For each of 17 films with (010) faces, the table gives the mean nearest-neighbour distance and surface energy as calculated with SevenNet-0 in SevenNet.

```
crystal,crystal structure,film,mean nearest-neighbour distance (Å),surface energy (J/m²)
TiMoSi2(010),P2_1/m,8.0 Å,2.491,1.571
Ga2InSb3(010),Imm2,20.2 Å,2.713,0.333
YNi(010),Pnma,8.1 Å,2.586,1.073
FeSb2(010),Pnnm,12.9 Å,2.541,0.934
PtGe2(010),Pnnm,6.2 Å,2.486,0.790
ZrHfO4(010),Pmmn,7.2 Å,2.041,0.931
PbSO3(010),P2_1/m,5.4 Å,1.725,0.243
ZrTiO4(010),P2/c,15.4 Å,1.928,0.536
WMoSi3Ge(010),Amm2,4.6 Å,2.513,1.080
MgZnO2(010),C2/m,4.6 Å,2.044,1.915
B2AsN(010),Cm,4.2 Å,1.650,0.509
Fe3Co(010),Cmmm,6.0 Å,2.420,1.567
Al3GaAs3P(010),Cm,4.0 Å,2.382,0.504
ZrTiNbN3(010),Imm2,8.8 Å,2.114,0.991
TiO2(010),Pbcn,10.9 Å,1.853,0.710
ZnSb(010),Pbca,11.7 Å,2.613,0.276
ZrWSi2(010),Pmc2_1,15.0 Å,2.557,2.146
```

ZrWSi2(010) has the highest surface energy (2.146 J/m²), while PbSO3(010) has the lowest surface energy (0.243 J/m²). The data show no evident relation between the mean nearest-neighbour distance and the surface energy.